Reading a table of crystals that contain silicon: volume per atom and formation energy

The volume per atom and formation energy of 9 crystals that contain silicon appear in the table that follows. They come from calculations with LDA, carried out in GPAW.

| crystal | structure | volume per atom (Å³) | formation energy (eV/atom) |
|---|---|---|---|
| Si4GeSn | C222_1 | 22.1 | 0.076 |
| SiGe7 | P3m1 | 21.9 | 0.012 |
| Si14SnPb | P-42m | 21.4 | 0.114 |
| SiSn | rock salt | 21.2 | 0.270 |
| CaHfSi2 | Amm2 | 18.6 | -0.573 |
| Pt4Si3Ge5 | P-43m | 16.9 | -0.379 |
| TaCoSi | half-Heusler | 14.1 | -0.737 |
| Mn3Pd3SiGe2 | P-62m | 13.7 | -0.247 |
| WSiO4 | P-42_1m | 9.1 | -2.523 |

The formation energy and the volume per atom broadly rise together: the crystals with a higher formation energy are, for the most part, those with a larger volume per atom. Compare SiSn with Si4GeSn. The formation energy of SiSn is higher (0.270 eV/atom against 0.076 eV/atom), while its volume per atom is smaller (21.2 Å³ against 22.1 Å³). With LDA, the volumes are generally a little smaller than measured, so the densities are a little too high.